### Formation energy and effective hole mass for a set of crystals that contain aluminium

The formation energy and effective hole mass of 12 crystals that contain aluminium were calculated with Quantum ESPRESSO at the PBE level and are collected in the table. The mean atomic mass follows from the formula alone and needs no calculation.

| crystal | structure | mean atomic mass (u) | formation energy (eV/atom) | hole mass (mₑ) |
|---|---|---|---|---|
| ScAl2Ga2N5 | P-1 | 30.8 | -0.8082 | 0.698 |
| ScAlBr5Cl | P1 | 63.4 | -1.4570 | 0.804 |
| Al2AsP | P2_13 | 40.0 | -0.3946 | 0.207 |
| YSc3Al2N6 | Cm | 30.1 | -1.4839 | 0.477 |
| AlInO3 | R-3 | 38.0 | -2.2183 | 1.995 |
| Al2In3As4P | Cm | 72.9 | -0.3381 | 0.093 |
| VAlCd4O8 | P2/m | 46.8 | -1.5832 | 0.718 |
| Sc2Al3GaN6 | P-1 | 27.1 | -1.1476 | 0.373 |
| AlGa2InP4 | Cm | 50.6 | -0.4163 | 0.222 |
| Sc8AlGaN10 | P-1 | 29.8 | -1.6093 | 0.415 |
| Sc4AlGaN6 | Pmmm | 30.0 | -1.4035 | 0.410 |
| Ti2VAlO8 | I-4 | 25.1 | -2.6530 | 2.140 |

Of these crystals, Ti2VAlO8 has the largest effective hole mass, at 2.140 mₑ, whilst Al2In3As4P has the smallest effective hole mass, at 0.093 mₑ. On the whole, the formation energy is lower where the effective hole mass is larger. The tendency does not hold for ScAlBr5Cl against Sc8AlGaN10: the effective hole mass is larger for ScAlBr5Cl (0.804 mₑ against 0.415 mₑ), whereas its formation energy is higher (-1.4570 eV/atom against -1.6093 eV/atom). Likewise, ScAl2Ga2N5 has a larger effective hole mass than Sc4AlGaN6 (0.698 mₑ and 0.410 mₑ respectively), although the formation energy of ScAl2Ga2N5, -0.8082 eV/atom, is higher than that of Sc4AlGaN6, -1.4035 eV/atom. Averaged over the 3 crystals that contain oxygen, the effective hole mass is 1.618 mₑ. For the others it is 0.411 mₑ.